Results for crystals that contain germanium: minimum direct gap and volume per atom

Values of minimum direct gap and volume per atom for 13 crystals that contain germanium are given below. They were calculated with CP2K 2026.2 at the PBE+D3(BJ) level.

<table>
<tr><th>crystal</th><th>minimum direct gap (eV)</th><th>volume per atom (Å³)</th></tr>
<tr><td>RbGeIBr2 (P4/mmm)</td><td>0.2</td><td>35.4</td></tr>
<tr><td>Ca4GeBr4 (P-43m)</td><td>0.4</td><td>34.9</td></tr>
<tr><td>GeSnP2 (R3m)</td><td>0.8</td><td>26.6</td></tr>
<tr><td>InCuGeSe4 (I-4)</td><td>0.5</td><td>25.2</td></tr>
<tr><td>MgAg2GeS4 (I-4)</td><td>1.2</td><td>22.2</td></tr>
<tr><td>GeO2 (I-4m2)</td><td>3.6</td><td>17.0</td></tr>
<tr><td>Ge2N2O (Imm2)</td><td>3.1</td><td>13.8</td></tr>
<tr><td>In2Ge2O7 (C2/m)</td><td>1.7</td><td>13.4</td></tr>
<tr><td>MgGeN2 (Pna2_1)</td><td>2.7</td><td>12.0</td></tr>
<tr><td>Ge3N4 (I-43d)</td><td>1.7</td><td>11.5</td></tr>
<tr><td>LiGeNO (Pca2_1)</td><td>3.4</td><td>11.0</td></tr>
<tr><td>Li2ZnGeO4 (C2/m)</td><td>2.7</td><td>9.1</td></tr>
<tr><td>Li2MgGeO4 (C2/m)</td><td>3.3</td><td>9.0</td></tr>
</table>

Where the volume per atom is larger, the minimum direct gap is mostly smaller. Compare GeO2 with Li2ZnGeO4. The volume per atom is 17.0 Å³ for GeO2 and 9.1 Å³ for Li2ZnGeO4. The minimum direct gap is 3.6 eV for GeO2 and 2.7 eV for Li2ZnGeO4, so GeO2 has the larger minimum direct gap despite its larger volume per atom. Ge2N2O is another exception. It has the larger volume per atom (13.8 Å³ against 11.5 Å³ for Ge3N4), but its minimum direct gap is larger: 3.1 eV against 1.7 eV. GeO2 and RbGeIBr2 mark the two ends of the minimum direct gap range. The value is 3.6 eV for GeO2 and 0.2 eV for RbGeIBr2. Splitting the table, the 6 crystals that contain oxygen average 3.0 eV in minimum direct gap. The others average 1.1 eV. These calculations do not tell us whether each crystal can be made. Some of them exist only on paper.